For 10 crystals of space group C222 we list here the formation energy and maximum zone-centre phonon frequency without LO shift, which were obtained from calculations with SevenNet-0, carried out in SevenNet 0.13.0. Of the quantities in the table, only the mean atomic mass is not a calculated result, being given by the formula of each crystal.

<table>
<tr><th>crystal</th><th>formation energy (eV/atom)</th><th>max. phonon at Γ, no LO shift (cm⁻¹)</th><th>mean atomic mass (u)</th></tr>
<tr><td>Ti2GeO6</td><td>-2.59</td><td>971.2</td><td>29</td></tr>
<tr><td>Ti2SnO6</td><td>-2.49</td><td>929.8</td><td>34</td></tr>
<tr><td>Si2CO6</td><td>-2.14</td><td>1222.5</td><td>18</td></tr>
<tr><td>ZrGe2O6</td><td>-2.14</td><td>965.9</td><td>37</td></tr>
<tr><td>TiGe2O6</td><td>-2.11</td><td>974.4</td><td>32</td></tr>
<tr><td>Ge2SnO6</td><td>-1.51</td><td>964.2</td><td>40</td></tr>
<tr><td>GeC2O6</td><td>-1.03</td><td>1126.4</td><td>21</td></tr>
<tr><td>ScGa3Ge2S8</td><td>-0.55</td><td>334.7</td><td>47</td></tr>
<tr><td>Ta2NbSi6</td><td>-0.51</td><td>366.3</td><td>69</td></tr>
<tr><td>K4AuPd3Pb4</td><td>-0.22</td><td>139.5</td><td>125</td></tr>
</table>

- The highest maximum zone-centre phonon frequency without LO shift in the table belongs to Si2CO6 and the lowest to K4AuPd3Pb4, the two values being 1222.5 cm⁻¹ and 139.5 cm⁻¹.
- A tendency can be seen between the two properties, in that a higher mean atomic mass usually comes with a lower maximum zone-centre phonon frequency without LO shift.
- The tendency does not hold everywhere. Compared with Ti2SnO6, ZrGe2O6 has the higher mean atomic mass (37 u against 34 u) but a maximum zone-centre phonon frequency without LO shift that is higher, 965.9 cm⁻¹ against 929.8 cm⁻¹.
- A mean maximum zone-centre phonon frequency without LO shift of 1022.1 cm⁻¹ is found for the 7 crystals that contain oxygen, and of 280.2 cm⁻¹ for the rest.